I calculated the formation energy and volume per atom of 19 crystals that contain potassium with PET-MAD-S 1.6 in UPET 0.3.1, and the table below lists the results. The mean atomic mass is not a result of the calculations. It follows from the formula.

```
crystal       structure  formation energy (eV/atom)  volume per atom (Å³)  mean atomic mass (u)
K3SbS4            I-43m                     -1.0945                28.983                    46
K6SeC             P-6m2                      0.1483                34.149                    41
KYPt2As2           Pmm2                     -0.8727                21.946                   111
RbKSr2Cl6          Cmmm                     -2.5938                33.677                    51
K3SiH7           P4/mbm                     -0.2250                13.860                    14
RbKCu6S4             Cm                     -0.5988                18.251                    53
KBr2Cl           P4/mmm                     -1.1981                39.682                    59
Cs3K2Cl5         P4/mmm                     -2.2265                31.976                    65
K2MgI4           I4/mmm                     -1.5958                42.085                    87
K4CdSb2            R-3m                     -0.5740                44.909                    73
KInS2              R-3m                     -1.1722                23.954                    55
RbKTiCl6          F-43m                     -2.1128                27.109                    43
K2Li3TlI3Br3         Cm                     -1.6115                31.146                    77
Rb3KBi8           P-4m2                     -0.3645                36.863                   164
KSrCl3           P4/mbm                     -2.5774                33.206                    47
K2AgWCl6          Fm-3m                     -1.2121                26.494                    58
KLuF4              R-3m                     -3.9724                15.275                    48
K4AgAuAs2          C2/m                     -0.5753                29.535                    76
K2AgSbS4           Fddd                     -0.7705                28.773                    55
```

In these crystals the formation energy and the mean atomic mass look unrelated.